## Point defects in crystals that contain gallium: maximum gap near the Fermi level, maximum atomic spin moment, distance to the site's neighbours and change in volume per atom

Listed below are the maximum gap near the Fermi level, maximum atomic spin moment, distance to the site's neighbours and change in volume per atom of 11 point defects in crystals that contain gallium, as calculated with r2SCAN in the unnamed plane-wave code.

| crystal | crystal structure | defect | max. gap near the Fermi level (eV) | max. spin moment of an atom (μB) | mean distance to neighbours (Å) | change in volume (%) |
|---|---|---|---|---|---|---|
| NbGaO4 | C2/m | Pb-doped, cell of 36 atoms | 2.0 | 0.2 | 2.27 | 4.8 |
| AlGa2N3 | P6_3mc | Pb-doped, cell of 36 atoms | 1.3 | 0.2 | 2.26 | 3.3 |
| ScGaO3 | Cm | Cd-doped, cell of 30 atoms | 3.2 | 0.2 | 2.31 | 2.2 |
| Ga2HgSe4 | I-4 | 5% Bi | 0.5 | 0.2 | 2.74 | 1.8 |
| MnGa2Se4 | I-4 | 25% Ge | 0.2 | 4.4 | 2.53 | 1.1 |
| GaBO3 | R-3c | Be-doped, cell of 40 atoms | 4.7 | 0.2 | 1.52 | 0.8 |
| Ga2Se3 | Cc | Hg-doped, cell of 50 atoms | 1.4 | 0.3 | 2.66 | 0.6 |
| Ga2TeSe2 | I4_1md | Ge-doped, cell of 40 atoms | 0.8 | 0.2 | 2.61 | 0.4 |
| GaN | zinc blende | Fe-doped, cell of 32 atoms | 1.8 | 3.6 | 1.97 | 0.2 |
| GaP | zinc blende | V-doped, cell of 54 atoms | 1.1 | 1.8 | 2.37 | 0.2 |
| Sc2AlGaO6 | Cm | 25% Mg | 2.9 | 0.6 | 1.96 | -1.1 |

- Of all entries, Be-doped GaBO3 has the largest maximum gap near the Fermi level (4.7 eV) and MnGa2Se4 with 25% Ge the smallest (0.2 eV).
- As a tendency, maximum gap near the Fermi level drops as distance to the site's neighbours grows. Entries with a larger distance to the site's neighbours generally show a smaller maximum gap near the Fermi level.
- One exception is Cd-doped ScGaO3: its distance to the site's neighbours is larger than that of Fe-doped GaN (2.31 Å against 1.97 Å), yet its maximum gap near the Fermi level is larger, at 3.2 eV against 1.8 eV.